# A table of minimum direct gap, effective electron mass and effective hole mass for crystals of space group R-3m

For 8 crystals of space group R-3m we calculated the minimum direct gap, effective electron mass and effective hole mass with SCAN, using VASP, and the results are collected in the table below. Before the calculations, the structures were relaxed with a different method, PBEsol. The mean atomic mass listed in the table is taken from the formula rather than from the calculations.

| crystal | minimum direct gap (eV) | electron mass (mₑ) | mean atomic mass (u) | hole mass (mₑ) |
|---|---|---|---|---|
| NaScO2 | 5.276 | 1.122 | 25.0 | 1.0 |
| YInN2 | 2.396 | 0.204 | 57.9 | 0.6 |
| ScAlN2 | 1.949 | 0.381 | 25.0 | 0.5 |
| YGaN2 | 2.401 | 0.425 | 46.7 | 0.7 |
| YAlN2 | 2.554 | 0.333 | 36.0 | 0.5 |
| Y2Sc3N5 | 1.060 | 0.212 | 38.3 | 0.4 |
| ScInN2 | 1.938 | 0.456 | 46.9 | 0.4 |
| Sc3In2N5 | 2.269 | 0.638 | 43.5 | 0.4 |

The minimum direct gap and the effective hole mass broadly rise together: a larger minimum direct gap usually comes with a larger effective hole mass. A counterexample is YAlN2, whose minimum direct gap (2.554 eV) is larger than that of YInN2 (2.396 eV) but whose effective hole mass (0.5 mₑ) is smaller than the value for YInN2 (0.6 mₑ). Going down the group in the series YAlN2 0.5 mₑ, YGaN2 0.7 mₑ, YInN2 0.6 mₑ, the effective hole mass does not change in one direction throughout.